We computed the mean nearest-neighbour distance and surface energy of 15 films with (100) faces with PET-OMAD-S+D3(BJ) in UPET. The values are listed below.

| crystal | crystal structure | film | mean nearest-neighbour distance (Å) | surface energy (J/m²) |
|---|---|---|---|---|
| AlB2N3(100) | Imm2 | 8.2 Å | 1.5747 | 2.3 |
| SnSiO4(100) | Pmn2_1 | 4.4 Å | 1.7387 | 2.1 |
| ScNbO4(100) | Pmn2_1 | 8.5 Å | 1.8935 | 1.5 |
| ScGaN2(100) | Pmn2_1 | 6.7 Å | 1.9181 | 1.9 |
| CaTa2O6(100) | P4_2/mnm | 7.4 Å | 1.9371 | 1.3 |
| Ga2InN3(100) | Cmc2_1 | 14.9 Å | 1.9431 | 2.1 |
| Mg3Zn2HgO6(100) | C2 | 14.7 Å | 1.9552 | 1.5 |
| ZnCdF4(100) | Cmmm | 13.9 Å | 2.0434 | 0.7 |
| Sr2MgB2S6(100) | C2/m | 14.5 Å | 2.0782 | 0.8 |
| Sc5InN6(100) | C2/m | 20.5 Å | 2.1949 | 2.0 |
| Al3Ga2As3P2(100) | Imm2 | 4.0 Å | 2.3375 | 0.9 |
| Mg4CdS5(100) | I-4m2 | 6.0 Å | 2.3924 | 0.8 |
| Al3Sb2P(100) | Imm2 | 6.3 Å | 2.4391 | 1.0 |
| Sc2GeTe2Se2(100) | Imm2 | 5.6 Å | 2.6026 | 0.5 |
| Sr2Ca2SiGe(100) | Pmn2_1 | 9.8 Å | 2.9567 | 1.0 |

In most cases, a larger mean nearest-neighbour distance goes together with a lower surface energy. The trend does not hold for Al3Sb2P(100) and ZnCdF4(100). Although Al3Sb2P(100) has the larger mean nearest-neighbour distance of the two (2.4391 Å against 2.0434 Å), its surface energy is higher than that of ZnCdF4(100) (1.0 J/m² against 0.7 J/m²). Among the crystals in the table, Sr2Ca2SiGe(100) has the largest mean nearest-neighbour distance (2.9567 Å) and AlB2N3(100) has the smallest mean nearest-neighbour distance (1.5747 Å).